The distance to the site's neighbours and change in volume per atom of 16 silicon-doped crystals were calculated with MACE 0.3.16 at the MACE-MPA-0 level and are collected in the table.

| crystal | crystal structure | defect | mean distance to neighbours (Å) | change in volume (%) |
|---|---|---|---|---|
| Al2GaN3 | P3m1 | Si-doped, cell of 24 atoms | 1.8071 | 0.08 |
| AlB2AsP2 | Cm | Si-doped, +3% biaxial strain in the (10-10) plane, cell of 24 atoms | 2.0640 | 0.14 |
| GaB5As6 | Cm | Si-doped, cell of 36 atoms | 2.0947 | -0.52 |
| ScBS3 | I-4m2 | Si-doped, cell of 25 atoms | 2.2002 | 2.77 |
| AlGa2B2P5 | R3m | Si-doped, cell of 30 atoms | 2.3341 | 0.30 |
| Al5Ga3P8 | P3m1 | Si-doped, cell of 32 atoms | 2.3888 | 0.98 |
| Ga3As2P | Pmm2 | Si-doped, cell of 24 atoms | 2.3979 | -0.26 |
| Al2Ga3As5 | Imm2 | Si-doped, cell of 30 atoms | 2.4180 | -1.21 |
| GaAs | wurtzite | Si-doped, cell of 36 atoms | 2.4228 | -0.88 |
| Al4GaSb2As3 | R3m | Si-doped, cell of 30 atoms | 2.4346 | -1.55 |
| AlGaIn2As4 | P-42m | Si-doped, cell of 32 atoms | 2.4415 | -2.27 |
| InP | rock salt | Si-doped, cell of 32 atoms | 2.4657 | -1.55 |
| AlInP2 | P3m1 | Si-doped, cell of 36 atoms | 2.4878 | 0.47 |
| ZnSnAs2 | I-42d | Si-doped, cell of 32 atoms | 2.4894 | -0.36 |
| AlIr | CsCl type | Si-doped, cell of 32 atoms | 2.5571 | -0.34 |
| CaO | rock salt | Si-doped, cell of 32 atoms | 2.6707 | 5.94 |

Si-doped CaO has the largest distance to the site's neighbours in the table (2.6707 Å), and Si-doped Al2GaN3 the smallest distance to the site's neighbours (1.8071 Å). In this table there is no clear relation between distance to the site's neighbours and change in volume per atom. Splitting the table, the 4 crystals that contain boron give a mean distance to the site's neighbours of 2.1732 Å, the remainder 2.4151 Å.